Data for sheets that contain molybdenum: layer spacing, energy above the bulk, mean nearest-neighbour distance and minimum direct gap

This table holds calculated layer spacing, energy above the bulk, mean nearest-neighbour distance and minimum direct gap for 9 sheets that contain molybdenum. I ran the calculations in SIESTA 5.4.2 at the LDA level.

| crystal | form | layer spacing (Å) | energy above the bulk (J/m²) | mean nearest-neighbour distance (Å) | minimum direct gap (eV) |
|---|---|---|---|---|---|
| WMoS4 | 3 layers | 5.9844 | 0.3 | 2.39 | 1.58 |
| MoSeS | 2 layers | 6.1650 | 0.3 | 2.44 | 1.27 |
| W2MoSe3S3 | 2 layers | 6.1851 | 0.3 | 2.43 | 1.53 |
| WMoSe2S2 | 2 layers | 6.2013 | 0.3 | 2.43 | 1.56 |
| Mo2Se3S | 2 layers | 6.2770 | 0.3 | 2.46 | 1.43 |
| Mo2SeS3 | 2 layers | 6.3002 | 0.3 | 2.41 | 1.51 |
| MoTe4Br | 2 layers | 6.4083 | 0.3 | 2.77 | 0.82 |
| WMoSe4 | 3 layers | 6.4194 | 0.3 | 2.53 | 1.30 |
| MoSe2 | 5 layers | 6.4200 | 0.3 | 2.53 | 1.52 |

Crystals with a larger minimum direct gap mostly have a smaller mean nearest-neighbour distance. The tendency does not hold for MoSe2 and MoSeS. The minimum direct gap of MoSe2 is larger (1.52 eV against 1.27 eV), but its mean nearest-neighbour distance (2.53 Å) is larger than that of MoSeS (2.44 Å). No crystal here has a mean nearest-neighbour distance above that of MoTe4Br (2.77 Å) or below that of WMoS4 (2.39 Å).